**Computed minimum optical phonon frequency, elastic constant C12 and elastic constant C11 for crystals that contain zirconium**

Here we look at 17 crystals that contain zirconium. For each one, the minimum optical phonon frequency, elastic constant C12 and elastic constant C11 were computed with SevenNet-0, using SevenNet, and the results are collected in the table.

```
crystal	structure	min. optical phonon at Γ (cm⁻¹)	C12 (GPa)	C11 (GPa)
ZrHfGeSnO8	I-4	49.65	285.5	234
ZrHfTi2N4	P4mm	98.94	284.0	465
ZrV2N3	I4/mmm	69.35	283.0	348
Zr2NO	R-3m	128.11	170.7	278
ZrTi2NbO8	I-4m2	71.69	148.4	245
ZrNi2Sb	P6_3/mmc	72.92	139.8	178
Mg2ZrSiO6	R3	181.50	133.1	309
Zr2TaC	P6_3/mmc	13.35	127.8	231
ZrCoP	half-Heusler	201.65	119.7	258
ZrNiSn	P-62m	62.78	113.9	159
ZrHfCu6B	P4mm	65.67	112.0	169
Ba3Zr2TaO9	P4/mmm	58.71	88.5	289
Zr4HfSe10	I4/m	46.67	81.8	144
Zr2GaC	P6_3/mmc	48.34	81.1	172
ZrHf2TiSe8	I-42m	31.99	73.7	136
Sr2ZrVS6	P-3m1	-89.96	35.6	63
Sr2ZrTiS6	P-3m1	-103.80	35.3	68
```

As a rough rule, crystals with a higher elastic constant C11 also tend to have a higher elastic constant C12. Ba3Zr2TaO9 and ZrNi2Sb run against this tendency. Ba3Zr2TaO9 has the higher elastic constant C11 of the two (289 GPa and 178 GPa), while its elastic constant C12 is lower (88.5 GPa and 139.8 GPa). We can also point to Mg2ZrSiO6 and ZrHfGeSnO8 as an exception. The values of elastic constant C11 are 309 GPa and 234 GPa, so Mg2ZrSiO6 has the higher elastic constant C11. Its elastic constant C12, though, is lower than that of ZrHfGeSnO8, with 133.1 GPa against 285.5 GPa. Start by finding the ends of the range. ZrHfTi2N4 has the highest elastic constant C11 in the table, 465 GPa, and Sr2ZrVS6 has the lowest elastic constant C11, 63 GPa. Compare ZrHfGeSnO8 and Zr2TaC. Their elastic constant C11 is almost identical (234 GPa and 231 GPa), while their elastic constant C12 differs clearly (285.5 GPa and 127.8 GPa).

Newcomers are often puzzled by negative phonon frequencies in tables like this one. By convention, a negative entry marks an imaginary frequency, and an imaginary frequency tells us the structure cannot be stable in this form.